We calculated the lattice parameter a and shear modulus for 19 crystals with the zinc-blende structure and collected the results in the table below. The method was r2SCAN, and the program was VASP.

```
crystal   a (Å)  shear modulus (GPa)
BN       3.6133                403.8
BP       4.5321                175.4
GeC      4.5712                159.1
BAs      4.7865                136.9
SnC      5.0515                 93.3
BSb      5.2568                 91.0
BeSe     5.1672                 56.4
AlP      5.4724                 52.0
ZnSe     5.6650                 29.1
TlAs     6.2656                 21.6
SrO      5.5975                 13.9
HgTe     6.5771                 13.8
MgTe     6.4605                 13.7
CuBr     5.6584                 11.6
CuCl     5.3579                  9.7
YSe      6.3745                  8.9
TiAs     5.7384                  7.0
YSb      6.9400                  5.0
AgBr     6.2408                  2.8
```

Looking down the shear modulus column, we found the largest value for BN (403.8 GPa) and the smallest for AgBr (2.8 GPa). As a rule, a larger lattice parameter a went along with a lower shear modulus in this table. The rule was a tendency, and it had exceptions. The trend breaks for TlAs and CuCl. Although the lattice parameter a of TlAs is larger (6.2656 Å, compared with 5.3579 Å for CuCl), the shear modulus of TlAs is higher (21.6 GPa, compared with 9.7 GPa). We found a further exception when we compared HgTe with TiAs. The lattice parameter a of HgTe was larger, at 6.5771 Å against 5.7384 Å, while its shear modulus was higher, at 13.8 GPa against 7.0 GPa. We then looked at a series in which one element moved down its group while the rest stayed the same: BN 403.8 GPa, BP 175.4 GPa, BAs 136.9 GPa, BSb 91.0 GPa. Here the shear modulus fell each time. Averaged over the 4 crystals that contain boron, the shear modulus was 201.8 GPa. Averaged over the others, it was 33.2 GPa.